We start from a table of 12 crystals that contain niobium. The columns give the degree of spin polarisation near the Fermi level, density and volume per atom, which were obtained from PBEsol calculations run in Quantum ESPRESSO.

| crystal | structure | degree of spin polarisation (%) | density (g/cm³) | volume per atom (Å³) |
|---|---|---|---|---|
| Sr2NbRuO6 | P4/mmm | 3 | 6.2 | 12.501 |
| NbVS4 | P2/m | 13 | 4.4 | 17.225 |
| NbCo | WC type | 12 | 9.1 | 13.887 |
| NbCrCN | R3m | 10 | 7.3 | 9.717 |
| NbCr4C5 | R-3m | 35 | 6.8 | 8.878 |
| HfNb2CrC4 | R3m | 24 | 9.1 | 10.639 |
| NbMnAs2 | P-3m1 | 22 | 7.8 | 15.868 |
| NbVO4 | Cmmm | 83 | 5.4 | 10.707 |
| NbCo | CsCl type | 9 | 9.0 | 14.063 |
| NbMn2Al | Heusler | 93 | 7.3 | 13.008 |
| NbCrSe4 | Cmmm | 30 | 6.0 | 21.354 |
| NbCr2N3 | Immm | 13 | 7.2 | 9.216 |

The degree of spin polarisation near the Fermi level ranges from 3 % for Sr2NbRuO6 up to 93 % for NbMn2Al. In this set of crystals, knowing the degree of spin polarisation near the Fermi level tells us little about the density.